# Table of net spin moments per atom for crystals that contain oxygen

The net spin moments per atom in this table come from HSE06 calculations in VASP 6.6.1 and cover 9 crystals that contain oxygen. All structures come from an earlier relaxation with PBEsol. The mean atomic mass column comes from the chemical formula alone. Not every crystal here is known to be makeable. Calculations like these don't answer that question, and some of the crystals exist only on paper.

```
crystal,structure,mean atomic mass (u),net moment per atom (μB)
Na3MnPCO7,P2_1/m,21.5,0.38
BaRuO3,cubic perovskite,57.3,0.40
MnInO3,Cm,43.6,0.00
MgMnO2,P3m1,27.8,1.25
La2MnZnO6,R-3,49.4,0.30
NbFeSn2O6,P4/mmm,48.2,0.50
Ca2CoO3,Immm,31.2,0.17
CsRe2O6,Fd-3m,66.8,0.33
NaGdTi2O6,I-42m,37.2,0.70
```

The largest net spin moment per atom in the table belongs to MgMnO2 (1.25 μB), the smallest to MnInO3 (0.00 μB). I see no clear relation between net spin moment per atom and mean atomic mass in this table.